**Sheets that contain tellurium, calculated energy above the bulk and layer spacing**

Using VASP with rev-vdW-DF2, we computed the energy above the bulk and layer spacing of 10 sheets that contain tellurium. The table gives the values.

| crystal | form | energy above the bulk (J/m²) | layer spacing (Å) |
|---|---|---|---|
| NbTeSe | 3 layers | 0.418 | 6.73 |
| InSnBiTe4 | 2 layers | 0.374 | 13.75 |
| ZrHfTe2S2 | 2 layers | 0.351 | 6.46 |
| MoTeS | 4 layers | 0.603 | 6.60 |
| Ti2Te2C | 3 layers | 0.375 | 6.54 |
| Ni2SbTe2 | 3 layers | 0.555 | 7.88 |
| MnNiTe2 | 2 layers | 0.453 | 6.87 |
| Cr2TeSe | 2 layers | 0.399 | 6.42 |
| GaTlTeSe | 3 layers | 0.382 | 8.27 |
| Ga2TeSe | 3 layers | 0.279 | 8.23 |

At the top of the range for energy above the bulk was MoTeS with 0.603 J/m². At the bottom was Ga2TeSe with 0.279 J/m². In this table, the energy above the bulk and the layer spacing showed no clear relation to each other. The energy above the bulk hardly separated InSnBiTe4 (0.374 J/m²) from Ti2Te2C (0.375 J/m²). The layer spacing did: 13.75 Å for InSnBiTe4, 6.54 Å for Ti2Te2C. We split the table into the 4 crystals that contain selenium and the rest. Their mean energies above the bulk were 0.369 J/m² and 0.452 J/m².